Mean nearest-neighbour distance and density of crystals of space group Immm that contain nitrogen

Listed below are 10 crystals of space group Immm that contain nitrogen with their mean nearest-neighbour distance and density, as calculated with PET-OMat-S in UPET 0.3.1.

\begin{tabular}{lrr}
\hline
crystal & mean nearest-neighbour distance (Å) & density (g/cm³) \\
\hline
ZrHf2CN2 & 2.29 & 11.140 \\
Hf2InN3 & 2.28 & 11.636 \\
Zr2Hf3N5 & 2.25 & 11.043 \\
ZrNb2N3 & 2.22 & 7.725 \\
Sc2GaN3 & 2.19 & 5.059 \\
Hf3Ti2N5 & 2.19 & 10.655 \\
HfTi2CN2 & 2.18 & 8.195 \\
TiNb2N3 & 2.15 & 7.220 \\
Sc2Al2InN5 & 2.13 & 5.077 \\
Cr3CN2 & 2.03 & 6.186 \\
\hline
\end{tabular}

A higher density mostly went together with a larger mean nearest-neighbour distance. An exception was TiNb2N3: its density of 7.220 g/cm³ was higher than the 5.059 g/cm³ of Sc2GaN3, yet its mean nearest-neighbour distance, 2.15 Å, was smaller than that of Sc2GaN3, 2.19 Å. The largest mean nearest-neighbour distance was calculated for ZrHf2CN2, at 2.29 Å, and the smallest mean nearest-neighbour distance for Cr3CN2, at 2.03 Å.